**Crystals that contain aluminium: calculated maximum zone-centre phonon frequency without LO shift, minimum optical phonon frequency and mean nearest-neighbour distance**

For 11 crystals that contain aluminium, the maximum zone-centre phonon frequency without LO shift, minimum optical phonon frequency and mean nearest-neighbour distance were calculated with MACE-MPA-0, using MACE 0.3.16. The results are given in the following table.

```
crystal             max. phonon at Γ, no LO shift (cm⁻¹)  min. optical phonon at Γ (cm⁻¹)  mean nearest-neighbour distance (Å)
YScAlN3 (Imm2)                                       587                           -262.3                                2.162
TiNbAlO6 (P4_2nm)                                    808                            -70.3                                1.940
CaAlGe (P-6m2)                                       344                            -69.5                                2.732
Al5BAs6 (P3m1)                                       408                             40.5                                2.384
AlGa7Sb2As6 (Pm)                                     331                             49.0                                2.508
Sc2AlGaN4 (P3m1)                                     701                             51.2                                1.986
Hf2TaAlO8 (I-4)                                      795                             60.0                                1.908
AlW (Cmmm)                                           266                             80.5                                2.705
Al4Rh (I4/m)                                         332                            104.5                                2.709
CrAl3 (Cu3Au type)                                   301                            174.2                                2.752
Sc2AlN3 (P-3m1)                                      683                            180.1                                2.173
```

The mean nearest-neighbour distance was largest for CrAl3, at 2.752 Å, and smallest for Hf2TaAlO8, at 1.908 Å. In most cases, a higher maximum zone-centre phonon frequency without LO shift was accompanied by a smaller mean nearest-neighbour distance. An exception to this tendency was CaAlGe: its maximum zone-centre phonon frequency without LO shift was higher than that of AlGa7Sb2As6 (344 cm⁻¹ against 331 cm⁻¹), yet its mean nearest-neighbour distance was larger (2.732 Å against 2.508 Å). Imaginary phonon frequencies were recorded in the table as negative values, and they indicated that the structure could not be stable in this form.